For 16 crystals of space group Amm2 I computed the density, density of states near the Fermi level and volume per atom using PBEsol as implemented in VASP 6.6.1. The values are collected below.

| crystal | density (g/cm³) | DOS within 0.2 eV of the Fermi level (states/eV per atom) | volume per atom (Å³) |
|---|---|---|---|
| VWN2 | 11.764 | 0.48 | 9.3 |
| Co5NiSi3 | 7.416 | 0.92 | 10.9 |
| AlFe3Ni3Sb | 8.517 | 0.79 | 12.0 |
| InNi2Cu | 9.592 | 0.47 | 12.8 |
| TaCo3Ir3Mo | 16.342 | 0.72 | 13.1 |
| Fe3Pt2Re3 | 17.575 | 0.81 | 13.2 |
| Cr3Pt2Re3 | 16.920 | 0.93 | 13.6 |
| Hf2Ru3MoSi3 | 10.509 | 0.58 | 14.8 |
| ZrTiNiSi3 | 5.283 | 0.74 | 14.8 |
| AuPd5Sn2 | 12.492 | 0.37 | 16.1 |
| TaNbW2Mo2 | 14.318 | 0.48 | 16.1 |
| Au3Pd3Sn2 | 14.028 | 0.46 | 17.0 |
| YTaPt2 | 14.634 | 0.59 | 18.7 |
| InCuSn | 8.120 | 0.34 | 20.2 |
| RbGa3C5 | 2.905 | 0.33 | 22.5 |
| In4Bi3Sb | 8.688 | 0.29 | 28.9 |

Where the volume per atom is larger, the density of states near the Fermi level tends to be lower, with some exceptions. Cr3Pt2Re3 does not fit this: its volume per atom is larger than that of VWN2 (13.6 Å³ against 9.3 Å³), yet its density of states near the Fermi level is higher (0.93 states/eV per atom against 0.48 states/eV per atom). ZrTiNiSi3 and InNi2Cu likewise break the pattern. Of the two, ZrTiNiSi3 has the larger volume per atom, 14.8 Å³ against 12.8 Å³ for InNi2Cu. Even so, the density of states near the Fermi level I obtained for ZrTiNiSi3, 0.74 states/eV per atom, is higher than the 0.47 states/eV per atom of InNi2Cu. The largest volume per atom here belongs to In4Bi3Sb, at 28.9 Å³. At the other end is VWN2, with 9.3 Å³.